### Overview of longitudinal speed of sound and elastic constant C33 in crystals that contain barium

The longitudinal speed of sound and elastic constant C33 shown here for 10 crystals that contain barium come from PBE calculations run in CP2K 2026.2. The mean atomic mass is not a calculated result but follows from the formula.

| crystal | longitudinal speed of sound (km/s) | mean atomic mass (u) | C33 (GPa) |
|---|---|---|---|
| BaCa2AsP (P4mm) | 3.75 | 64.7 | 39 |
| BaPbF4 (R-3m) | 3.90 | 70.1 | 90 |
| BaSrF4 (R-3m) | 4.62 | 50.2 | 94 |
| BaSrSO (R3m) | 4.32 | 68.3 | 100 |
| Ba2TiPbO6 (P4mm) | 5.27 | 62.6 | 130 |
| BaZrSeO2 (P4/mmm) | 5.64 | 67.9 | 153 |
| BaTiO3 (R3m) | 5.10 | 46.6 | 191 |
| Ba2ZrSnO6 (P4/mmm) | 6.35 | 58.1 | 261 |
| BaSrZr2O6 (I-42m) | 6.80 | 50.3 | 305 |
| BaSrHf2O6 (I-42m) | 6.03 | 67.8 | 317 |

In most cases, the crystals whose elastic constant C33 is higher also have a higher longitudinal speed of sound. BaSrSO and BaSrF4 go against this tendency. The elastic constant C33 of BaSrSO is higher (100 GPa against 94 GPa), but its longitudinal speed of sound is lower (4.32 km/s against 4.62 km/s). With 317 GPa, BaSrHf2O6 has the highest elastic constant C33 listed, while BaCa2AsP has the lowest at 39 GPa.